# Crystals with the zinc-blende structure: elastic constant C11 and density

Below are the elastic constant C11 and density of 10 crystals with the zinc-blende structure. All values were calculated with PBE+D3, using VASP.

| crystal | C11 (GPa) | density (g/cm³) |
|---|---|---|
| SnC | 202.58 | 6.640 |
| InSb | 58.25 | 5.522 |
| InAs | 72.33 | 5.447 |
| GaSb | 76.35 | 5.412 |
| BAs | 270.40 | 5.183 |
| AlSb | 79.84 | 4.154 |
| AlAs | 106.42 | 3.659 |
| BN | 791.69 | 3.486 |
| SiC | 391.47 | 3.200 |
| BP | 347.19 | 2.998 |

A higher density generally goes with a lower elastic constant C11. SnC and GaSb run against this tendency. SnC has the higher density, 6.640 g/cm³ against 5.412 g/cm³, but its elastic constant C11, 202.58 GPa, is higher than the 76.35 GPa of GaSb. Series with one element going down a group: AlSb 79.84 GPa, GaSb 76.35 GPa, InSb 58.25 GPa. The elastic constant C11 falls throughout. Highest value of elastic constant C11: BN, 791.69 GPa. Lowest value: InSb, 58.25 GPa.